For 10 crystals of two elements, we calculated the densities with PBEsol, using GPAW 26.7.0. The results are collected in the table below. The mean atomic mass is not produced by the calculations but is fixed by the formula.

```
crystal   structure  mean atomic mass (u)  density (g/cm³)
LiCu      CsCl type                  35.2              4.7
VPd2           Immm                  87.9             10.5
RuTe2          Pnnm                 118.8              8.8
GeTe           Pnma                 100.1              6.4
Ti2Sn      P6_3/mmc                  71.5              6.7
V3Sn       P6_3/mmc                  67.9              7.5
NiF2       P4_2/mnm                  32.2              4.9
TiTe      NiAs type                  87.7              7.2
LiAl3    Cu3Au type                  22.0              2.3
Ti3W           P2/m                  81.9              8.5
```

The density and the mean atomic mass largely go together in this set: a higher density usually comes with a higher mean atomic mass. The trend does not hold for V3Sn and GeTe. Although the density of V3Sn is higher (7.5 g/cm³ versus 6.4 g/cm³), its mean atomic mass (67.9 u) is lower than that of GeTe (100.1 u).

GeTe has heavier atoms than V3Sn, yet it is less dense. The reason is the volume per atom, which is 26.2 Å³ for GeTe and 15.1 Å³ for V3Sn. Looking at the density, the largest value belongs to VPd2 (10.5 g/cm³) and the smallest to LiAl3 (2.3 g/cm³).